**Crystals of space group Cm that contain arsenic: lattice parameter b and lattice parameter c**

Here are 11 crystals of space group Cm that contain arsenic. For each I give the lattice parameter b and lattice parameter c as I calculated them at the LDA level with the unnamed code.

| crystal | b (Å) | c (Å) |
|---|---|---|
| GaAlAs2 | 3.96 | 6.521 |
| Nb4AsP3 | 3.32 | 6.696 |
| AlGa2InAsP3 | 3.93 | 6.827 |
| Ga3B3Sb5As | 3.91 | 6.866 |
| AlGa3B2Sb5As | 4.01 | 7.030 |
| Al2Ga3BSb5As | 4.13 | 7.182 |
| Al3Ga3Sb5As | 4.26 | 7.349 |
| AlGa2InSb3As | 4.27 | 7.410 |
| AlGa2InBi3As | 4.36 | 7.603 |
| AlGa5As3P2N | 3.75 | 8.953 |
| Al4Ga2As3P2N | 3.80 | 8.955 |

The lattice parameter c ranges from 6.521 Å for GaAlAs2 up to 8.955 Å for Al4Ga2As3P2N. I can't find any clear relation between lattice parameter c and lattice parameter b in this table. I averaged the lattice parameter c separately: 7.858 Å for the 4 crystals that contain phosphorus, and 7.137 Å for the rest.